Table of density of states near the Fermi level and mean nearest-neighbour distance for crystals of space group P-3m1

We calculated the density of states near the Fermi level and mean nearest-neighbour distance of 9 crystals of space group P-3m1 with PBE+D3(BJ), using GPAW, and list them in the following table. Unlike the calculated columns, the mean atomic mass comes from the formula.

| crystal | DOS within 0.2 eV of the Fermi level (states/eV per atom) | mean nearest-neighbour distance (Å) | mean atomic mass (u) |
|---|---|---|---|
| VTeS | 0.56 | 2.4549 | 70.20 |
| TiPt2Se6 | 0.28 | 2.5339 | 101.32 |
| TaSn2Te6 | 0.64 | 2.9056 | 131.55 |
| VPtSe4 | 0.44 | 2.5141 | 93.65 |
| VSnTe4 | 0.70 | 2.8294 | 113.34 |
| Nb2CS2 | 0.27 | 2.3245 | 52.39 |
| TiTaTe4 | 0.59 | 2.7637 | 123.20 |
| ZrVSe2S2 | 0.42 | 2.5287 | 60.70 |
| HfTeS | 0.39 | 2.6614 | 112.72 |

Of all entries, TaSn2Te6 has the largest mean nearest-neighbour distance, at 2.9056 Å, and Nb2CS2 the smallest mean nearest-neighbour distance, at 2.3245 Å. Crystals with a higher mean atomic mass tend to have a larger mean nearest-neighbour distance as well. VTeS runs against this trend: its mean atomic mass is higher than that of ZrVSe2S2 (70.20 u against 60.70 u), yet its mean nearest-neighbour distance is smaller (2.4549 Å against 2.5287 Å).